# Calculated minimum direct gaps for crystals that contain selenium

The following table gives calculated minimum direct gaps for 6 crystals that contain selenium. The calculations used M06 and were carried out with VASP. Structural relaxation was carried out separately, with r2SCAN, before the properties were computed. Mean atomic masses are included for reference. They follow from the formula of each crystal.

| crystal | structure | minimum direct gap (eV) | mean atomic mass (u) |
|---|---|---|---|
| CuBSeS | P-4 | 3.463 | 46.35 |
| Mg2CdSeS2 | Cmc2_1 | 4.105 | 50.69 |
| Be4Te3Se | P-4m2 | 3.508 | 62.23 |
| Zn2CdSeS2 | Cmc2_1 | 3.170 | 64.38 |
| InCuSeS | P-4 | 1.435 | 72.35 |
| CdHg2SeS2 | Cmc2_1 | 1.549 | 109.45 |

The minimum direct gap ranges from 1.435 eV for InCuSeS to 4.105 eV for Mg2CdSeS2. A higher mean atomic mass goes, for most of the crystals, with a smaller minimum direct gap. The tendency does not hold for Mg2CdSeS2 and CuBSeS. Although the mean atomic mass of Mg2CdSeS2 is higher (50.69 u compared with 46.35 u), its minimum direct gap, 4.105 eV, is larger than that of CuBSeS, 3.463 eV.